## Table of lattice parameter a and minimum direct gap for crystals of space group Pmn2_1 that contain nitrogen

Below you'll find 8 crystals of space group Pmn2_1 that contain nitrogen with their lattice parameter a and minimum direct gap. These are calculated values. The method was LDA, run in CP2K.

```
crystal  a (Å)  minimum direct gap (eV)
AlBN2     2.79                    4.738
ScBN2     2.88                    0.685
Al2NCl    2.92                    0.819
InBN2     2.95                    1.198
Ga2NCl    3.04                    1.817
InAlN2    3.27                    1.189
In2NCl    3.27                    1.036
ScInN2    3.47                    1.717
```

In this set, the lattice parameter a doesn't follow the minimum direct gap in any clear direction. In the series Al2NCl 2.92 Å, Ga2NCl 3.04 Å, In2NCl 3.27 Å, one element moves down its group. Each step raises the lattice parameter a.

The lattice parameter a of ScInN2 is the largest here, 3.47 Å. The lattice parameter a of AlBN2 is the smallest, 2.79 Å. The mean lattice parameter a is 3.24 Å for the 4 crystals that contain indium. It is 2.91 Å for all others.